The table lists formation energy, maximum atomic spin moment and volume per atom for 10 crystals of space group C2/c, calculated at the PBE+U level with VASP 6.6.1. Unlike the other columns, the mean atomic mass is fixed by the formula alone.

```json
[
  {"crystal": "Eu2InPd2", "formation energy (eV/atom)": -0.68, "max. spin moment of an atom (μB)": 6.75, "volume per atom (Å³)": 25.6, "mean atomic mass (u)": 126.3},
  {"crystal": "Eu3B2Se6", "formation energy (eV/atom)": -1.41, "max. spin moment of an atom (μB)": 6.74, "volume per atom (Å³)": 26.6, "mean atomic mass (u)": 86.5},
  {"crystal": "GdNi8Si3", "formation energy (eV/atom)": -0.56, "max. spin moment of an atom (μB)": 6.89, "volume per atom (Å³)": 12.3, "mean atomic mass (u)": 59.3},
  {"crystal": "Sr3NiBiO6", "formation energy (eV/atom)": -2.24, "max. spin moment of an atom (μB)": 1.03, "volume per atom (Å³)": 15.8, "mean atomic mass (u)": 57.0},
  {"crystal": "Rb4Fe2O5", "formation energy (eV/atom)": -1.68, "max. spin moment of an atom (μB)": 4.11, "volume per atom (Å³)": 21.0, "mean atomic mass (u)": 48.5},
  {"crystal": "Nb2Co3O8", "formation energy (eV/atom)": -2.24, "max. spin moment of an atom (μB)": 2.67, "volume per atom (Å³)": 12.8, "mean atomic mass (u)": 37.7},
  {"crystal": "SrCr4O7", "formation energy (eV/atom)": -2.21, "max. spin moment of an atom (μB)": 2.97, "volume per atom (Å³)": 15.0, "mean atomic mass (u)": 34.0},
  {"crystal": "NaCo3F7", "formation energy (eV/atom)": -2.42, "max. spin moment of an atom (μB)": 2.81, "volume per atom (Å³)": 12.7, "mean atomic mass (u)": 30.3},
  {"crystal": "FeSO4F", "formation energy (eV/atom)": -1.99, "max. spin moment of an atom (μB)": 4.38, "volume per atom (Å³)": 12.5, "mean atomic mass (u)": 24.4},
  {"crystal": "Na3NiP2O8", "formation energy (eV/atom)": -2.34, "max. spin moment of an atom (μB)": 1.78, "volume per atom (Å³)": 11.9, "mean atomic mass (u)": 22.7}
]
```

Where the formation energy is higher, the maximum atomic spin moment is usually larger too. The trend does not hold for Sr3NiBiO6 and NaCo3F7: with a higher formation energy (-2.24 eV/atom against -2.42 eV/atom), Sr3NiBiO6 has a smaller maximum atomic spin moment (1.03 μB against 2.81 μB). Extremes of maximum atomic spin moment: GdNi8Si3 at 6.89 μB and Sr3NiBiO6 at 1.03 μB.